**Results for crystals of space group R3m: Fermi velocity, density of states near the Fermi level and mean nearest-neighbour distance**

Calculated values of Fermi velocity, density of states near the Fermi level and mean nearest-neighbour distance are reported here for 10 crystals of space group R3m. All calculations used optB88-vdW as implemented in CP2K.

\begin{tabular}{lrrr}
\hline
crystal & mean Fermi velocity (×10⁵ m/s) & DOS within 0.2 eV of the Fermi level (states/eV per atom) & mean nearest-neighbour distance (Å) \\
\hline
GaBSbN & 10.1 & 0.220 & 2.04 \\
ZrTaCN & 7.4 & 0.305 & 2.23 \\
GaBSbP & 8.2 & 0.373 & 2.22 \\
TaSiC2 & 3.7 & 0.384 & 1.97 \\
GaBSbAs & 8.0 & 0.407 & 2.30 \\
ZrNbSiC & 3.1 & 0.733 & 2.37 \\
HfNbSiC & 3.2 & 0.734 & 2.37 \\
NbVSiC & 3.4 & 0.910 & 2.23 \\
ReTeS & 2.5 & 0.925 & 2.53 \\
NbSe2 & 2.2 & 1.001 & 2.63 \\
\hline
\end{tabular}

NbSe2 has the largest mean nearest-neighbour distance, at 2.63 Å. TaSiC2 has the smallest, at 1.97 Å. Crystals with a larger mean nearest-neighbour distance tend to have a lower Fermi velocity. GaBSbP and TaSiC2 do not follow this tendency. GaBSbP has the larger mean nearest-neighbour distance (2.22 Å against 1.97 Å), but its Fermi velocity is higher (8.2 ×10⁵ m/s against 3.7 ×10⁵ m/s). Going down the group in GaBSbN 2.04 Å, GaBSbP 2.22 Å, GaBSbAs 2.30 Å, the mean nearest-neighbour distance becomes larger each time. Similar mean nearest-neighbour distance does not imply similar Fermi velocity: GaBSbP (2.22 Å, 8.2 ×10⁵ m/s) and NbVSiC (2.23 Å, 3.4 ×10⁵ m/s) are an example.